### Results for crystals that contain tin: mean nearest-neighbour distance and band gap

For 11 crystals that contain tin, mean nearest-neighbour distance and band gap were calculated with PBEsol+U using VASP. The results are given below.

```
crystal           structure  mean nearest-neighbour distance (Å)  band gap (eV)
BaSnO3     cubic perovskite                               2.2381          0.706
Ba2TiSnO6            P4/mmm                               2.1831          1.972
Ba2TiSnO6             Fm-3m                               2.1821          2.819
TiSnPb2O6             Fm-3m                               2.1483          2.584
ScVSn2O6             P4/mmm                               2.0721          0.000
HfSnO4               I4_1md                               2.0682          2.226
SnO2               P4_2/mnm                               2.0667          0.886
TiSnO4                I-4m2                               1.9992          2.862
TiSnO4               I4_1md                               1.9942          2.116
GeSnO4                 Cmmm                               1.9390          0.834
SnO2                  Fd-3m                               1.9145          1.613
```

The values of band gap and mean nearest-neighbour distance in the table are not related in a clear way. Of all entries, TiSnO4 (I-4m2) has the largest band gap, 2.862 eV, and ScVSn2O6 the smallest, 0.000 eV. The 5 crystals that contain titanium have a mean band gap of 2.471 eV. The others have a mean of 1.044 eV.